**Calculated volume per atom, maximum atomic spin moment and formation energy for a set of crystals of three elements**

The following table reports calculated values of the volume per atom, maximum atomic spin moment and formation energy for 7 crystals of three elements, obtained at the rev-vdW-DF2 level in VASP. The mean atomic mass given in the table is not a calculated result but follows directly from the chemical formula.

```
crystal   structure  volume per atom (Å³)  max. spin moment of an atom (μB)  formation energy (eV/atom)  mean atomic mass (u)
Cr2TeSe        P4mm                  20.2                              0.35                       -0.11                  77.6
VCrTe4        P-6m2                  24.3                              0.82                       -0.18                 102.2
Ni3BrCl5         Cm                  20.1                              1.42                       -0.73                  48.1
FeAgH4         Cmmm                   8.3                              1.84                        0.33                  28.0
CrPSe4         C2/m                  23.2                              2.81                       -0.23                  66.5
CrSbS3         P3m1                  22.5                              2.88                       -0.36                  54.0
FeCuCl4        C2/m                  20.8                              3.66                       -0.78                  43.5
```

On the whole, the mean atomic mass and the volume per atom rise together: where the mean atomic mass is higher, the volume per atom is usually larger too. A counterexample is provided by Cr2TeSe, whose mean atomic mass is higher than that of CrSbS3 (77.6 u against 54.0 u) while its volume per atom is smaller (20.2 Å³ against 22.5 Å³). The 4 crystals that contain chromium have a mean volume per atom of 22.6 Å³, compared with 16.4 Å³ for the remainder. The largest volume per atom in the set belongs to VCrTe4 (24.3 Å³), and the smallest to FeAgH4 (8.3 Å³).